Calculated density of states near the Fermi level, change in volume per atom and substitution energy of point defects in crystals that contain niobium

This table reports calculated density of states near the Fermi level, change in volume per atom and substitution energy for 6 point defects in crystals that contain niobium. All values come from HSE06 calculations performed in the unnamed code.

```
crystal    crystal structure                      defect  DOS within 0.4 eV of the Fermi level (states/eV per atom)  change in volume (%)  substitution energy (eV)
NbN                NiAs type  Se-doped, cell of 36 atoms                                                       0.14                  3.76                      5.75
Nb2C               CdI2 type  Ge-doped, cell of 27 atoms                                                       0.35                  3.73                      4.28
Nb                       bcc  Cr-doped, cell of 32 atoms                                                       1.10                 -1.12                      1.37
TaNb3Al12               P2/m  Ni-doped, cell of 32 atoms                                                       0.22                 -0.21                      0.83
Ta2Nb4C3                  Cm   W-doped, cell of 27 atoms                                                       0.25                 -0.84                      0.81
Nb3Te                  Pm-3n   P-doped, cell of 32 atoms                                                       0.38                 -1.52                     -0.88
```

Crystals with a larger change in volume per atom tend to have a lower density of states near the Fermi level, although the trend is not without exceptions. Ge-doped Nb2C and Ni-doped TaNb3Al12 go against this tendency. Ge-doped Nb2C has the larger change in volume per atom of the two (3.73 % against -0.21 %). Yet its density of states near the Fermi level is higher: 0.35 states/eV per atom against 0.22 states/eV per atom. The highest density of states near the Fermi level in the table belongs to Cr-doped Nb, with 1.10 states/eV per atom. At the other end of the range lies Se-doped NbN, with 0.14 states/eV per atom.

The defects are neutral, and their energies refer to atoms exchanged with the pure elements.